**Crystals of space group P2: lattice parameter c and band gap**

I calculated the lattice parameter c and band gap for 9 crystals of space group P2 with optB88-vdW, using CP2K, and put the results in the table below.

```
crystal     c (Å)  band gap (eV)
ZrHfBr8      6.66            2.7
ZrHfBr4Cl4   6.41            2.8
ZrHfCl8      6.27            3.5
ScTaCl8      6.18            2.0
HfTiCl8      6.12            2.2
Ge3SnO8      4.98            1.1
ZrTiWSi6     4.83            0.0
HfTiWSi6     4.81            0.0
TiNbWSi6     4.77            0.0
```

The lattice parameter c ranges from 4.77 Å for TiNbWSi6 up to 6.66 Å for ZrHfBr8. Crystals with a larger band gap mostly have a larger lattice parameter c as well, though not in every case.

ZrHfCl8 doesn't fit that tendency. Its band gap is larger than that of ZrHfBr8 (3.5 eV against 2.7 eV), yet its lattice parameter c is smaller (6.27 Å against 6.66 Å). Split the table by whether the crystals contain tungsten: the 3 that do average 4.80 Å in lattice parameter c, the others 6.10 Å.